This table covers 19 crystals that contain nitrogen. It gives their elastic constant C11, elastic constant C13 and Poisson's ratio, calculated with PET-OMAD-S. The program was UPET.

```
crystal      structure  C11 (GPa)  C13 (GPa)  Poisson's ratio
WSiN2             P3m1      494.4        139           0.2860
ScGaInN3         P-3m1      356.9         87           0.2703
TiMo3CN3          P3m1      543.5        195           0.2434
Zr2VN3           P-3m1      383.0        195           0.2880
CuRh2N2Cl2         R3m      184.6         83           0.3688
Ga2In4As3N3       P3m1      109.3         52           0.3592
CuSbN2           I-42d      154.2        122           0.3807
YInN2             P3m1      189.7         99           0.3663
VWN2             P-6m2      573.0        209           0.2597
Y2Al2GaN5          R3m      227.5         82           0.3533
ZrTi4N5           I4/m      508.5        104           0.2562
AlIn2Sb2N        I-4m2       94.6         52           0.3365
HfGeN2          P4/mmm      373.7        125           0.3027
Ti2NbN2            R3m      381.9        157           0.3183
Hf3CN              R3m      346.9        100           0.2560
V2WN3            P-62c      588.4        188           0.2242
AlIn3N4           P3m1      216.8         95           0.3265
TaMo3N4          P-3m1      549.9        214           0.2540
YSc4N5            R-3m      400.4         88           0.1847
```

Of all entries, CuSbN2 has the highest Poisson's ratio: 0.3807. At the other end is YSc4N5, with 0.1847. As a rule, the elastic constant C11 is lower where the Poisson's ratio is higher. The rule is not strict. Compare VWN2 and YSc4N5. The Poisson's ratio of VWN2 is higher: 0.2597 against 0.1847. But its elastic constant C11 is higher: 573.0 GPa against 400.4 GPa. Likewise, the Poisson's ratio of WSiN2, 0.2860, is higher than that of Hf3CN, 0.2560. The elastic constant C11 of WSiN2 is higher, however: 494.4 GPa compared with 346.9 GPa. Split the table. The 3 crystals that contain aluminium average 0.3388 in Poisson's ratio. The others average 0.2887. Hf3CN and TaMo3N4 have nearly the same Poisson's ratio: 0.2560 and 0.2540. Their elastic constant C11 differs clearly: 346.9 GPa and 549.9 GPa.